## Lithium interstitials and their maximum shift of a host atom and defect formation energy

The calculations cover 12 lithium interstitials. They were run with SevenNet-l3i5 in SevenNet. The table collects the resulting maximum shift of a host atom and defect formation energy.

```
crystal	crystal structure	defect	max. shift of a host atom (Å)	defect formation energy (eV)
TaNbO5	Pm	Li interstitial, cell of 29 atoms	0.2	-1.88
SrCu2O3	Cmmm	Li interstitial, cell of 37 atoms	0.2	-1.42
LiTaO3	R-3	Li interstitial, cell of 41 atoms	0.3	-0.97
Zn5CdS6	P3m1	Li interstitial, cell of 37 atoms	0.1	-0.57
SiGe	Pm	Li interstitial, cell of 33 atoms	0.1	-0.25
InGaZnO4	R3m	Li interstitial, cell of 29 atoms	0.1	-0.24
Al5As3P2	R3m	Li interstitial, cell of 41 atoms	0.1	-0.16
Si7Ge	P-43m	Li interstitial, cell of 33 atoms	0.1	0.02
LiNbO2	P6_3/mmc	Li interstitial, +1% biaxial strain in the (0001) plane, cell of 33 atoms	0.3	0.67
Li6PBrO5	F-43m	Li interstitial, cell of 53 atoms	0.1	0.81
ZrHf3O8	Pmm2	Li interstitial, cell of 25 atoms	0.3	1.18
Ge3N4	I-43d	Li interstitial, cell of 29 atoms	0.2	1.62
```

Compare the defect formation energy with the maximum shift of a host atom. No clear pattern connects the two in this table. Of all crystals in the table, the Li interstitial in Ge3N4 has the highest defect formation energy, at 1.62 eV. The lowest defect formation energy belongs to the Li interstitial in TaNbO5, at -1.88 eV.